Point defects in crystals that contain chlorine: maximum atomic spin moment and maximum gap near the Fermi level

Given: the maximum atomic spin moment and maximum gap near the Fermi level of 9 point defects in crystals that contain chlorine, as calculated with PBE in SIESTA. The geometries come from an earlier relaxation with another method, PBEsol.

\begin{tabular}{lrrrr}
\hline
crystal & crystal structure & defect & max. spin moment of an atom (μB) & max. gap near the Fermi level (eV) \\
\hline
Na2MnCl4 & Pbam & Cl vacancy (4-fold site), cell of 27 atoms & 4.6 & 1.4 \\
CaCl2 & Pnnm & 25\% S & 0.8 & 3.4 \\
Ba2CuClO2 & R-3m & Pd-doped, cell of 24 atoms & 0.5 & 2.2 \\
PbClF & Pmmn & O-doped, −2\% biaxial strain in the (100) plane, cell of 24 atoms & 0.4 & 3.1 \\
CrH12IN4Cl2 & C2/m & Br-doped, cell of 40 atoms & 2.8 & 2.2 \\
LiCl & rock salt & Pb-doped, cell of 32 atoms & 0.5 & 4.3 \\
NaCl & rock salt & Cl vacancy, cell of 31 atoms & 0.1 & 4.0 \\
CsCl & CsCl type & Cl vacancy, cell of 31 atoms & 0.1 & 4.8 \\
LiAgCl2 & R-3m & Co-doped, cell of 28 atoms & 1.9 & 1.0 \\
\hline
\end{tabular}

- As a tendency, the maximum atomic spin moment is smaller where the maximum gap near the Fermi level is larger.
- CaCl2 with 25% S breaks this tendency: its maximum gap near the Fermi level is larger than that of Pd-doped Ba2CuClO2 (3.4 eV against 2.2 eV), yet its maximum atomic spin moment is larger (0.8 μB against 0.5 μB).
- Of these, the Cl vacancy in CsCl has the largest maximum gap near the Fermi level (4.8 eV) and Co-doped LiAgCl2 the smallest maximum gap near the Fermi level (1.0 eV).